# Computed density and mean nearest-neighbour distance of crystals that contain caesium

The following table reports calculated values of the density and mean nearest-neighbour distance for 20 crystals that contain caesium, obtained at the PET-MAD-S 1.6+D3(BJ) level in UPET 0.3.1. The column of mean atomic masses derives from the formulas and not from the calculations.

| crystal | density (g/cm³) | mean atomic mass (u) | mean nearest-neighbour distance (Å) |
|---|---|---|---|
| Cs2TeCl6 (Fm-3m) | 3.573 | 67 | 2.8056 |
| Cs2AgSbCl6 (Fm-3m) | 3.901 | 71 | 2.8735 |
| Cs2PdCl4 (P4/mmm) | 3.378 | 73 | 2.6588 |
| Cs4TiSnCl12 (P4/mmm) | 3.473 | 62 | 2.6684 |
| CsPbI3 (P4/mbm) | 4.983 | 144 | 3.3276 |
| CsK2Bi (Heusler) | 4.346 | 105 | 3.7355 |
| CsCdBr3 (P6_3/mmc) | 4.759 | 97 | 2.9857 |
| Cs2SnCl6 (Fm-3m) | 3.605 | 66 | 2.7198 |
| Cs2LiInCl6 (P4/mmm) | 3.584 | 60 | 2.6983 |
| Cs2PbCl6 (Fm-3m) | 4.042 | 76 | 2.7938 |
| Cs3Cd2PbF9 (P-3m1) | 5.823 | 67 | 2.4303 |
| Cs2HgTe2 (Pbam) | 5.046 | 144 | 3.1086 |
| Cs2HgS2 (Pbam) | 4.839 | 106 | 2.8105 |
| Cs2AgSbBr6 (Fm-3m) | 4.686 | 97 | 3.0121 |
| CsKH2F4 (I422) | 3.259 | 31 | 1.5866 |
| CsPbBrCl2 (P4/mmm) | 4.328 | 98 | 3.0812 |
| Cs2CdCl2F2 (P4/mmm) | 4.202 | 70 | 2.6286 |
| CsWSbO6 (Imma) | 6.510 | 59 | 2.0482 |
| Cs3CdPb2F9 (P-3m1) | 5.904 | 73 | 2.4945 |
| Cs3Bi (Fm-3m) | 5.170 | 152 | 3.9873 |

- Taken together, the entries show the mean nearest-neighbour distance growing with the mean atomic mass in most cases, so that a higher mean atomic mass mostly goes with a larger mean nearest-neighbour distance.
- A counterexample is provided by Cs3CdPb2F9, whose mean atomic mass is higher than that of Cs2SnCl6 (73 u against 66 u) while its mean nearest-neighbour distance is smaller (2.4945 Å against 2.7198 Å).
- A similar exception appears for Cs2PdCl4 and Cs2TeCl6. Here Cs2PdCl4 shows the higher mean atomic mass (73 u versus 67 u), and yet the mean nearest-neighbour distance of Cs2PdCl4, 2.6588 Å, is smaller than the 2.8056 Å obtained for Cs2TeCl6.
- At one end of the range of mean nearest-neighbour distances stands Cs3Bi with 3.9873 Å, at the other CsKH2F4 with 1.5866 Å.